### Crystals that contain gallium and their density and shear modulus

Here we look at 12 crystals that contain gallium. For each one, r2SCAN calculations in the unnamed code gave the density and shear modulus shown in the table.

| crystal | structure | density (g/cm³) | shear modulus (GPa) |
|---|---|---|---|
| LuGaO3 | R3c | 8.71 | 75 |
| HfZn3Ga3 | R-3m | 7.82 | 52 |
| YAlGaInO6 | R3 | 6.17 | 90 |
| GaInSbP | R3m | 5.10 | 34 |
| ScGa2N3 | Imm2 | 5.07 | 69 |
| Ga2In2SbP3 | Cmm2 | 4.85 | 38 |
| MgGaInSe4 | R3m | 4.80 | 18 |
| Al4GaInN6 | Cm | 4.59 | 109 |
| Cs2LiGaH4F2 | C2/m | 3.90 | 13 |
| AlGaPN | P222_1 | 3.89 | 74 |
| GaBP2 | Pmc2_1 | 3.79 | 93 |
| Al5GaP3N3 | P3m1 | 3.14 | 68 |

Start with the extremes: the density is highest for LuGaO3, at 8.71 g/cm³, and lowest for Al5GaP3N3, at 3.14 g/cm³. In this table, shear modulus and density show no clear relation. Take the 5 crystals that contain phosphorus. Their mean density is 4.15 g/cm³, against 5.87 g/cm³ for the others.